Band gap and surface energy of films with (11-20) faces

Here you will find 10 films with (11-20) faces, each with its band gap and surface energy. None of these values are measured. They come from PBE calculations run in Quantum ESPRESSO 7.5.

| crystal | crystal structure | film | band gap (eV) | surface energy (J/m²) |
|---|---|---|---|---|
| HfWN2(11-20) | P-6m2 | 4.4 Å | 0.0 | 2.468 |
| FeNi(11-20) | R-3m | 7.5 Å | 0.0 | 2.232 |
| WN2(11-20) | P6_3/mmc | 7.3 Å | 0.0 | 3.301 |
| CaGe2(11-20) | CdI2 type | 18.3 Å | 0.0 | 0.648 |
| TaMoCN(11-20) | P3m1 | 5.9 Å | 0.0 | 2.407 |
| LiCoO2(11-20) | R-3m | 4.3 Å | 0.0 | 2.071 |
| Li2F(11-20) | CdI2 type | 4.3 Å | 0.0 | 0.458 |
| Ti4PdSi(11-20) | P-6m2 | 4.5 Å | 0.0 | 1.804 |
| Al2Ga3Sb5(11-20) | R3m | 4.4 Å | 1.1 | 0.396 |
| MgZn4Te5(11-20) | R3m | 8.8 Å | 1.8 | 0.237 |

WN2(11-20) has the highest surface energy in the table, at 3.301 J/m². The lowest surface energy belongs to MgZn4Te5(11-20), at 0.237 J/m². As a rule, the band gap is smaller where the surface energy is higher. This is a tendency, not a strict law.